Crystals that contain cobalt: density of states near the Fermi level and formation energy

We ran PW91 calculations in VASP 6.6.1 for 9 crystals that contain cobalt. The table shows the resulting density of states near the Fermi level and formation energy.

```
crystal,DOS within 0.2 eV of the Fermi level (states/eV per atom),formation energy (eV/atom)
CoSi2 (fluorite),0.4,-0.46
Al6CoNi2 (I4/mmm),0.5,-0.44
GaCo (CsCl type),0.6,-0.27
TiAlCo2 (P4/mmm),0.7,-0.57
TaAlCo2 (P4/mmm),0.8,-0.36
TaCo6SiGe (P-6),1.2,-0.13
CoRh (R-3m),1.6,0.08
CoRh (CsCl type),1.6,0.19
MgCo4Ge (P-6m2),1.6,0.10
```

The formation energy and the density of states near the Fermi level mostly go together: a higher formation energy usually means a higher density of states near the Fermi level. Al6CoNi2 is an exception. Its formation energy is higher than that of TiAlCo2 (-0.44 eV/atom against -0.57 eV/atom), but its density of states near the Fermi level is lower (0.5 states/eV per atom against 0.7 states/eV per atom). For the 3 crystals that contain aluminium, the density of states near the Fermi level averages 0.7 states/eV per atom. The remaining crystals average 1.2 states/eV per atom.